# Point defects in crystals that contain zinc: calculated substitution energy, distance to the site's neighbours and change in volume per atom

Calculations with r2SCAN, carried out in the unnamed plane-wave code, provide the substitution energy, distance to the site's neighbours and change in volume per atom of the 15 point defects in crystals that contain zinc listed below.

| crystal | crystal structure | defect | substitution energy (eV) | mean distance to neighbours (Å) | change in volume (%) |
|---|---|---|---|---|---|
| Mg2ZnCdO4 | P4/mmm | P-doped, cell of 32 atoms | 7.1 | 2.39 | 4.7 |
| Zn7CdS8 | P3m1 | Ag-doped, cell of 64 atoms | 1.9 | 2.47 | -0.4 |
| Mg3ZnO4 | P2/m | Ga-doped, cell of 32 atoms | 1.9 | 2.11 | 1.7 |
| Zn2AlCuTe4 | I-42m | Pb-doped, cell of 40 atoms | 1.5 | 2.98 | 2.1 |
| MgZnO2 | R-3m | Ga-doped, cell of 32 atoms | 1.4 | 2.06 | 1.6 |
| MgZnTe2 | R3m | Al-doped, cell of 32 atoms | 1.3 | 2.72 | 1.3 |
| ZnSnAs2 | I-42d | Au-doped, cell of 32 atoms | 1.3 | 2.52 | 0.5 |
| ZnCd3Te2S2 | Cmm2 | Ga-doped, cell of 32 atoms | 1.2 | 2.54 | 1.1 |
| Ca3Zn2Cu2P4 | P-3m1 | Sb-doped, cell of 33 atoms | 1.0 | 2.52 | 2.7 |
| ZnCu2GeSe4 | I-42m | As-doped, cell of 32 atoms | 0.9 | 2.37 | -0.2 |
| SrZn2Sb2 | P-3m1 | Ge-doped, cell of 30 atoms | 0.8 | 2.52 | -1.6 |
| ZnSb | Pbca | Sn-doped, cell of 32 atoms | 0.8 | 2.73 | -0.1 |
| ZnHgSn2Sb4 | I-4 | Al-doped, cell of 32 atoms | -0.2 | 2.69 | -1.6 |
| BaZnSnSb2 | Cmc2_1 | Se-doped, cell of 30 atoms | -0.6 | 3.18 | -0.7 |
| ZnAg2SiS4 | Pc | O-doped, cell of 32 atoms | -1.6 | 2.29 | -1.6 |

At 7.1 eV, the substitution energy of P-doped Mg2ZnCdO4 is the highest in this set. That of O-doped ZnAg2SiS4, at -1.6 eV, is the lowest. The data indicate that change in volume per atom and substitution energy tend to increase together. A larger change in volume per atom is mostly accompanied by a higher substitution energy.

This does not hold for Sb-doped Ca3Zn2Cu2P4 and Ag-doped Zn7CdS8. The change in volume per atom is 2.7 % for Sb-doped Ca3Zn2Cu2P4 and -0.4 % for Ag-doped Zn7CdS8, whereas the substitution energy is 1.0 eV for Sb-doped Ca3Zn2Cu2P4 and 1.9 eV for Ag-doped Zn7CdS8, so that the substitution energy of Sb-doped Ca3Zn2Cu2P4 is lower. A mean substitution energy of 3.5 eV is obtained for the 3 crystals that contain oxygen, against 0.7 eV for all others.